The table lists the minimum optical phonon frequency and shear modulus of 13 crystals that contain gallium, calculated with PET-OMat-S in UPET.

| crystal | structure | min. optical phonon at Γ (cm⁻¹) | shear modulus (GPa) |
|---|---|---|---|
| GaInBiAs | R3m | 34 | 23 |
| Zr3Ta3Ga4 | Amm2 | 88 | 89 |
| TiGa12 | Im-3 | 46 | 11 |
| Hf3Ga2 | P4/mbm | 80 | 66 |
| BaTiGa4 | P6/mmm | -74 | 26 |
| Rb3GaP2 | C2/c | 17 | 4 |
| GaAs | Pa-3 | 62 | 36 |
| SrLi2Ga2 | I4/mmm | 56 | 14 |
| TaNbGa6 | P4/mmm | 83 | 78 |
| Y3Sc4GaN8 | Pm | 65 | 92 |
| Al2Ga3In3Sb8 | P3m1 | 20 | 22 |
| GaTlFe2Co4 | R-3m | 94 | 58 |
| ScAlGa2N4 | P-4m2 | 128 | 77 |

Of the crystals listed, ScAlGa2N4 has the highest minimum optical phonon frequency, at 128 cm⁻¹, and BaTiGa4 the lowest, at -74 cm⁻¹. A higher minimum optical phonon frequency mostly goes with a higher shear modulus. TiGa12 runs against this: its minimum optical phonon frequency is higher than that of BaTiGa4 (46 cm⁻¹ against -74 cm⁻¹), yet its shear modulus is lower (11 GPa against 26 GPa). A further exception: GaTlFe2Co4 has a higher minimum optical phonon frequency than Y3Sc4GaN8 (94 cm⁻¹ against 65 cm⁻¹), while the shear modulus of GaTlFe2Co4 (58 GPa) is lower than that of Y3Sc4GaN8 (92 GPa). A negative phonon frequency in this table represents an imaginary mode. The structure with such a mode is not stable in its present form. Some of these crystals exist only on paper, and calculations of this kind do not show which of them can be made.